Below are longitudinal speed of sound and density for 11 crystals of space group R-3m that contain tellurium. All numbers come from SevenNet-0 calculations run in SevenNet.

| crystal | longitudinal speed of sound (km/s) | density (g/cm³) |
|---|---|---|
| Co3Sn2Te2 | 4.457 | 8.5 |
| CuBiTe2 | 3.021 | 8.1 |
| TlBiTe2 | 2.352 | 7.6 |
| MnCuTe2 | 3.657 | 7.1 |
| DyScTe2 | 3.536 | 7.0 |
| GdScTe2 | 3.621 | 6.8 |
| NaBiTe2 | 2.703 | 6.0 |
| In2TeS | 3.104 | 5.9 |
| YScTe2 | 3.825 | 5.9 |
| TiSn3Te8 | 1.649 | 5.9 |
| NaCrTe2 | 3.274 | 5.1 |

Of all entries, Co3Sn2Te2 has the highest density (8.5 g/cm³) and NaCrTe2 the lowest (5.1 g/cm³). Plotted against each other, density and longitudinal speed of sound show no clear pattern for these crystals.